This table gives calculated values of the density and lattice parameter a for 11 crystals with the cubic Laves structure. The calculations were carried out with r2SCAN in the unnamed code.

```
crystal,density (g/cm³),a (Å)
ScGa2,5.93,7.449
ZrV2,6.52,7.329
NaBi2,7.10,9.379
RbBi2,7.46,9.643
TiCo2,7.73,6.578
SrRh2,8.57,7.690
NbMo2,9.22,7.431
LuCo2,11.08,7.054
NaPt2,12.97,7.507
ThRh2,13.16,7.618
SrIr2,13.75,7.697
```

The values of density span the interval between ScGa2, at 5.93 g/cm³, and SrIr2, at 13.75 g/cm³. No clear connection between the density and the lattice parameter a can be seen among these crystals.